The data cover 6 crystals with the antifluorite structure. Their Fermi velocity and density of states near the Fermi level were computed in FLEUR at the PBE level. The structures used here come from an earlier relaxation with PBEsol. The mean atomic mass is not a result of the calculations. It follows from the formula.

\begin{tabular}{lrrr}
\hline
crystal & mean Fermi velocity (×10⁵ m/s) & DOS within 0.2 eV of the Fermi level (states/eV per atom) & mean atomic mass (u) \\
\hline
In2Cu & 12.70 & 0.3 & 97.73 \\
Zn2Au & 11.43 & 0.4 & 109.24 \\
Si2Sn & 11.02 & 0.6 & 58.29 \\
Al2Pt & 9.88 & 0.4 & 83.01 \\
Co2P & 5.04 & 0.5 & 49.61 \\
Ti2Co & 2.82 & 1.0 & 51.56 \\
\hline
\end{tabular}

- In2Cu has the highest Fermi velocity, with 12.70 ×10⁵ m/s. Ti2Co has the lowest, with 2.82 ×10⁵ m/s.
- The Fermi velocity and the mean atomic mass tend to rise together. Where the Fermi velocity is higher, the mean atomic mass is mostly higher too.
- Against the trend, the mean atomic mass of In2Cu is lower than that of Zn2Au, at 97.73 u against 109.24 u. This holds although the Fermi velocity of In2Cu is higher, at 12.70 ×10⁵ m/s against 11.43 ×10⁵ m/s.